Films that contain sulfur, calculated ionisation energy and minimum direct gap

For 12 films that contain sulfur we have calculated the ionisation energy and minimum direct gap with HSEsol, and the runs were done in VASP 6.6.1. The results are tabulated below. The geometries used here come from an earlier relaxation with PBE.

| crystal | crystal structure | film | ionisation energy (eV) | minimum direct gap (eV) |
|---|---|---|---|---|
| Mg2SeS(11-20) | P3m1 | 10.3 Å | 6.936 | 3.824 |
| MgZnSeS(11-20) | P3m1 | 8.1 Å | 6.818 | 3.538 |
| CdS(110) | zinc blende | 16.5 Å | 6.690 | 2.240 |
| ZnS(10-10) | P6_3mc | 16.7 Å | 6.543 | 2.856 |
| Zn2SeS(10-10) | P6_3mc | 3.4 Å | 6.487 | 3.304 |
| Zn3Se2S(10-10) | P6_3mc | 3.4 Å | 6.441 | 3.331 |
| Hg2SeS(11-20) | P3m1 | 4.3 Å | 6.240 | 2.236 |
| Rh2S3(0001) | R-3c | 10.6 Å | 5.849 | 1.206 |
| NaYbS2(11-20) | R-3m | 7.8 Å | 5.819 | 3.551 |
| SnS(010) | Pnma | 8.0 Å | 5.528 | 1.665 |
| Al2CS(11-20) | R3m | 10.4 Å | 5.306 | 1.700 |
| SnPbTeS(11-20) | R3m | 11.0 Å | 4.835 | 1.024 |

Where the ionisation energy is higher, the minimum direct gap is mostly larger as well, though not in every case. CdS(110) goes against this: its ionisation energy is higher than that of NaYbS2(11-20) (6.690 eV against 5.819 eV), yet its minimum direct gap is smaller (2.240 eV against 3.551 eV). Ionisation energy hardly separates Rh2S3(0001) from NaYbS2(11-20) (5.849 eV and 5.819 eV), whereas minimum direct gap does so clearly (1.206 eV and 3.551 eV). For minimum direct gap, the extremes are Mg2SeS(11-20) at 3.824 eV and SnPbTeS(11-20) at 1.024 eV, the former being the largest and the latter the smallest in the set.